Calculated net spin moment per atom and volume per atom of crystals of space group R-3m

Below are 13 crystals of space group R-3m. For each one the net spin moment per atom and volume per atom were calculated with PBE, using VASP 6.6.1.

| crystal | net moment per atom (μB) | volume per atom (Å³) |
|---|---|---|
| LiNi6Sn4 | 0.0 | 15.03 |
| Y2Al6CoSi4 | 0.0 | 18.95 |
| Rb4In2Ni7 | 0.0 | 24.67 |
| VO | 0.0 | 9.65 |
| Li3VNi3O8 | 0.3 | 9.39 |
| Mn3Co3N8 | 0.3 | 9.17 |
| KNdO2 | 0.8 | 17.82 |
| LaGdH6 | 0.9 | 9.90 |
| La2Mn5B2 | 1.1 | 14.52 |
| CrGa5Fe4Co10 | 1.2 | 11.69 |
| Mn6IrGe4 | 1.4 | 13.68 |
| GdYP2 | 1.7 | 23.15 |
| NdY | 2.0 | 33.60 |

NdY has the largest volume per atom in the table, 33.60 Å³. The smallest volume per atom belongs to Mn3Co3N8, with 9.17 Å³. Compare the net spin moment per atom with the volume per atom. No clear pattern appears. On average, the volume per atom is 25.23 Å³ for the crystals that contain yttrium, of which there are 3. It is 13.55 Å³ for the rest.